### Band gaps computed for crystals of space group Pm that contain sulfur

Listed below are the band gaps of 6 crystals of space group Pm that contain sulfur, as calculated using HSE06@PBE and the GPAW code. These calculations were performed on structures relaxed earlier with r2SCAN+D3(BJ). The mean atomic mass is not a calculated quantity but follows directly from the chemical formula.

| crystal | band gap (eV) | mean atomic mass (u) |
|---|---|---|
| W2Mo2SeS7 | 1.34 | 72 |
| GaIn3Se3S | 1.21 | 85 |
| Sb8TeSe5S6 | 1.19 | 84 |
| W3MoTe2SeS5 | 1.18 | 95 |
| W2Mo2Te5S3 | 1.15 | 108 |
| Sb4Te2SeS3 | 0.80 | 92 |

The band gap is largest for W2Mo2SeS7 (1.34 eV) and smallest for Sb4Te2SeS3 (0.80 eV). Crystals with a higher mean atomic mass tend to have a smaller band gap. One departure from the trend involves GaIn3Se3S and Sb8TeSe5S6: GaIn3Se3S has the higher mean atomic mass of the two (85 u versus 84 u) but the larger band gap (1.21 eV versus 1.19 eV). The 3 crystals that contain molybdenum have a mean band gap of 1.22 eV, compared with 1.07 eV for the remainder.